Volume per atom and band gap in crystals that contain barium

Using GPAW and RPBE, I worked out the volume per atom and band gap of 15 crystals that contain barium. The results are gathered in the table. The mean atomic mass in the table follows from the formula alone, not from any calculation.

```
crystal            structure  volume per atom (Å³)  band gap (eV)  mean atomic mass (u)
BaSrTi2O6              Fm-3m                 13.03            1.8                  41.7
BaTiO3      cubic perovskite                 13.43            1.7                  46.6
BaSrTiSnO6             F-43m                 13.79            2.7                  48.8
BaTiO3                   R3m                 14.08            2.8                  46.6
Ba2TiSnO6              Fm-3m                 14.18            2.5                  53.7
BaSnO3      cubic perovskite                 14.96            0.3                  60.8
Ba2ZrSnO6              Fm-3m                 15.16            3.6                  58.1
BaZrO3      cubic perovskite                 15.45            3.1                  55.3
Ba2SnPbO6              Fm-3m                 15.91            0.0                  69.7
BaRu2P2               I4/mmm                 20.72            0.0                  80.3
BaCu2As2              I4/mmm                 21.99            0.0                  82.9
BaPd2As2              I4/mmm                 22.63            0.0                 100.0
BaCr2As2              I4/mmm                 22.88            0.0                  78.2
BaMo2As2              I4/mmm                 23.07            0.0                  95.8
BaSi2              CdI2 type                 26.53            0.0                  64.5
```

The largest volume per atom in the table belongs to BaSi2, at 26.53 Å³, and the smallest to BaSrTi2O6, at 13.03 Å³. Crystals with a larger volume per atom mostly turn out to have a higher mean atomic mass as well. BaSi2 and BaCu2As2 break the pattern. With 26.53 Å³, BaSi2 has the larger volume per atom (against 21.99 Å³ for BaCu2As2), while its mean atomic mass of 64.5 u is lower than the 82.9 u of BaCu2As2.